**Density, mean nearest-neighbour distance and band gap of crystals of space group Cm**

Below are 9 crystals of space group Cm. The columns give their density, mean nearest-neighbour distance and band gap. These values come from PW91 calculations in SIESTA. The mean atomic mass is a property of the formula. The calculations do not produce it.

```
crystal,density (g/cm³),mean atomic mass (u),mean nearest-neighbour distance (Å),band gap (eV)
ScGa3O6,5.0,35.0,1.907,2.37
HfTi3O8,4.9,37.5,1.882,2.76
Zr3HfTi2N4,7.4,60.4,2.165,0.00
Zr3Ti3N4,6.0,47.3,2.128,0.00
La6MgPb,6.5,133.1,3.455,0.00
La6MgIn,6.0,121.6,3.426,0.00
TiCrCN,5.6,31.5,2.088,0.00
MgZn2CdO4,5.1,41.4,2.019,0.93
In4As3P,5.1,89.4,2.640,0.00
```

Crystals with a larger mean nearest-neighbour distance mostly have a higher mean atomic mass as well. This is a tendency, not a strict rule. TiCrCN and HfTi3O8 go against this tendency. TiCrCN has the larger mean nearest-neighbour distance, 2.088 Å against 1.882 Å. Yet its mean atomic mass is lower, 31.5 u against 37.5 u. La6MgPb has the largest mean nearest-neighbour distance in the table, at 3.455 Å. HfTi3O8 has the smallest, at 1.882 Å.